The formation energy, transverse speed of sound and elastic constant C33 reported here for 20 crystals of space group P4/mmm are calculated values. I obtained them with PET-OMat-S, as implemented in UPET, and list them in the table.

\begin{tabular}{lrrr}
\hline
crystal & formation energy (eV/atom) & transverse speed of sound (km/s) & C33 (GPa) \\
\hline
MgHf2IN3 & -1.3170 & 2.628 & 141.86 \\
Mn5Co4Pd & -0.0712 & 3.078 & 294.97 \\
Li5MoP2N & -0.5142 & 4.363 & 306.73 \\
TaAlRu2 & -0.6530 & 3.117 & 395.18 \\
Al2RhRu & -0.9005 & 3.735 & 326.98 \\
TaRu3Si2 & -0.5419 & 2.893 & 364.63 \\
SnPbTe2 & -0.3493 & 1.654 & 98.56 \\
YCoGe5 & -0.2438 & 1.964 & 123.23 \\
NiRu & 0.1704 & 3.169 & 317.70 \\
Mn6Ga2CN & -0.2622 & 3.180 & 305.27 \\
Fe4Ni2PdPt & -0.1058 & 2.843 & 286.08 \\
FeNi2Pd & -0.0607 & 2.978 & 231.38 \\
Ti3NbN4 & -1.5538 & 4.815 & 550.61 \\
TiNbC2 & -0.7277 & 5.243 & 561.33 \\
TiNbAl6 & -0.4052 & 4.688 & 230.39 \\
NiCu6Pt & -0.0623 & 2.303 & 197.55 \\
ZrHfN2 & -1.8092 & 3.559 & 503.54 \\
NbIn2Ni9 & -0.1573 & 2.886 & 236.34 \\
AlCo5Si4 & -0.4788 & 2.748 & 204.00 \\
Zn2Ru4GeSn & -0.0132 & 2.647 & 252.61 \\
\hline
\end{tabular}

I find the highest transverse speed of sound for TiNbC2 (5.243 km/s) and the lowest transverse speed of sound for SnPbTe2 (1.654 km/s). I observe a general tendency for the elastic constant C33 to be higher in crystals whose transverse speed of sound is higher, with some exceptions. The trend breaks down for TiNbAl6 relative to TaRu3Si2. Its transverse speed of sound is higher, at 4.688 km/s against 2.893 km/s, but its elastic constant C33 is lower, at 230.39 GPa against 364.63 GPa. The mean transverse speed of sound is 4.915 km/s among the 3 crystals that contain titanium and 2.926 km/s among those that do not.

The present results do not establish that every crystal considered here can be synthesized. Some of them are known only from calculations.